The table below lists the defect formation energy, outward shift of the neighbours and density of states near the Fermi level of 8 point defects in crystals that contain phosphorus, all calculated with PBEsol in the unnamed plane-wave code.

| crystal | crystal structure | defect | defect formation energy (eV) | mean outward shift of neighbours (Å) | DOS within 0.4 eV of the Fermi level (states/eV per atom) |
|---|---|---|---|---|---|
| InBP2 | P3m1 | B-on-P antisite (3-fold site), cell of 36 atoms | 1.5 | -0.22 | 0.14 |
| In4SbAs2P | Cmmm | P-on-In antisite (next to 2 As, 2 P and 2 Sb), cell of 32 atoms | 0.5 | -0.12 | 0.45 |
| WP2 | C2/m | W vacancy, cell of 35 atoms | 1.3 | -0.05 | 0.29 |
| CrAsP | C2/m | P-on-As antisite, cell of 36 atoms | -0.4 | -0.03 | 0.37 |
| ZrVP | Pnma | V vacancy, cell of 23 atoms | 2.1 | 0.00 | 0.53 |
| Y3Sc2InP6 | P3m1 | Y vacancy (site 3 of 3), cell of 47 atoms | 6.2 | 0.04 | 0.30 |
| Ag2P2O7 | C2/m | O vacancy (site 2 of 3), cell of 32 atoms | 3.0 | 0.08 | 0.31 |
| In4As2PN | R3m | In vacancy (next to 1 N), cell of 31 atoms | 4.0 | 0.21 | 0.28 |

A larger outward shift of the neighbours mostly goes together with a higher defect formation energy in this table, although some crystals depart from this. Compare the P-on-As antisite in CrAsP with the B-on-P antisite in InBP2. The outward shift of the neighbours is -0.03 Å for the P-on-As antisite in CrAsP and -0.22 Å for the B-on-P antisite in InBP2, so that of the P-on-As antisite in CrAsP is larger. Even so, the defect formation energy of the P-on-As antisite in CrAsP, -0.4 eV, is lower than that of the B-on-P antisite in InBP2, 1.5 eV. Of all the crystals in the table, the Y vacancy in Y3Sc2InP6 has the highest defect formation energy, 6.2 eV, and the P-on-As antisite in CrAsP the lowest, -0.4 eV. The energies below are for neutral defects, with the pure elements serving as the source and sink of atoms.